The following table covers 11 films that contain silicon. It shows their calculated density of states near the Fermi level and work function, obtained with PBE in VASP.

| crystal | crystal structure | film | DOS within 0.2 eV of the Fermi level (states/eV per atom) | work function (eV) |
|---|---|---|---|---|
| FeSi(10-10) | – | 7 Å, Si at the surface | 0.9 | 4.56 |
| PdRuSi4(11-20) | R-3m | 6.1 Å | 0.4 | 4.63 |
| Ti2SiSn(100) | Pmn2_1 | 3.8 Å | 1.0 | 4.37 |
| W2MoSi6(001) | C2/m | 4.5 Å | 0.6 | 4.69 |
| Ti2AlRu2Si(001) | – | 7 Å, Al at the surface | 0.8 | 3.70 |
| WSiAs(001) | – | 8 Å, As at the surface | 0.7 | 4.84 |
| TaWSi2Ge2(100) | – | 8 Å, Ge at the surface | 0.7 | 4.32 |
| SiGe4C3(11-20) | P3m1 | 6.7 Å | 0.2 | 4.54 |
| LiSiGe(11-20) | R3m | 11.6 Å | 0.3 | 4.24 |
| ZrHf2Si6(110) | – | 11 Å, Zr at the surface | 0.4 | 3.09 |
| WSi2(001) | I4/mmm | 11.8 Å | 0.5 | 4.49 |

Put the work function column next to the density of states near the Fermi level column and no pattern appears. In this set there is no clear link between them. The work function alone does not fix the density of states near the Fermi level. FeSi(10-10) and WSi2(001) have a similar work function, 4.56 eV and 4.49 eV, and still a clearly different density of states near the Fermi level, 0.9 states/eV per atom and 0.5 states/eV per atom.